We calculated band gap, electron affinity and ionisation energy for 11 films that contain tellurium with r2SCAN, using VASP, and put the results in the table below. The structures themselves were relaxed beforehand with PBEsol.

| crystal | crystal structure | film | band gap (eV) | electron affinity (eV) | ionisation energy (eV) |
|---|---|---|---|---|---|
| HgTe(10-10) | wurtzite | 16.0 Å | 0.438 | 4.57 | 5.0 |
| CdHg2Te3(010) | Imm2 | 13.8 Å | 0.895 | 4.34 | 5.2 |
| TeSe5(100) | C2 | 10.5 Å | 0.975 | 4.96 | 5.9 |
| Bi4Te3S3(010) | Cm | 8.4 Å | 1.119 | 3.91 | 5.0 |
| Pb4Te2SeS(010) | C2/m | 8.8 Å | 1.248 | 3.62 | 4.9 |
| ZrGeTe4(110) | Cmc2_1 | 3.8 Å | 1.306 | 3.93 | 5.2 |
| Sb4Te5Se(010) | Cm | 4.2 Å | 1.526 | 3.49 | 5.0 |
| CdTe(110) | zinc blende | 18.4 Å | 1.622 | 3.86 | 5.5 |
| TeO2(001) | P4_32_12 | 9.3 Å | 2.713 | 2.68 | 5.4 |
| Mg3TeSeS(11-20) | P3m1 | 6.4 Å | 2.916 | 2.94 | 5.9 |
| Mg3Te2S(11-20) | P3m1 | 4.4 Å | 3.198 | 2.81 | 6.0 |

Band gap and electron affinity mostly pull in opposite directions in this table. One exception is TeSe5(100) against HgTe(10-10): TeSe5(100) has the larger band gap (0.975 eV versus 0.438 eV), but its electron affinity is larger, 4.96 eV versus 4.57 eV.